Calculations with PET-OMat-S in UPET 0.3.1 provide the Debye temperature, formation energy and bulk modulus of 8 crystals of space group P2/m, which are set out in the table below.

```
crystal     elastic Debye temperature (K)  formation energy (eV/atom)  bulk modulus (GPa)
CoNiRu2Si8                         353.07                       −0.35               156.8
VWCN                               607.94                       −0.42               337.9
Pb3SeS2                            198.58                       −0.55                49.9
W2Si3Ge                            514.48                       −0.21               201.3
Co2NiAuSn4                         252.82                       −0.12               103.6
FeNi2                              465.55                       −0.05               166.1
CuAu3Sn4                           178.80                       −0.16                71.2
ScAl2In3N6                         595.22                       −0.45               182.0
```

- The bulk modulus and the Debye temperature broadly move together in this set, so that crystals with a higher bulk modulus mostly show a higher Debye temperature as well.
- The comparison between W2Si3Ge and ScAl2In3N6 does not fit this picture. The bulk modulus of W2Si3Ge is 201.3 GPa, higher than the 182.0 GPa of ScAl2In3N6, but the Debye temperature of W2Si3Ge is lower, at 514.48 K compared with 595.22 K.
- Of all the crystals listed, VWCN shows the highest Debye temperature (607.94 K), while the lowest Debye temperature belongs to CuAu3Sn4 (178.80 K).

These results say nothing about whether each crystal can be made in practice, and some of the structures considered are purely hypothetical.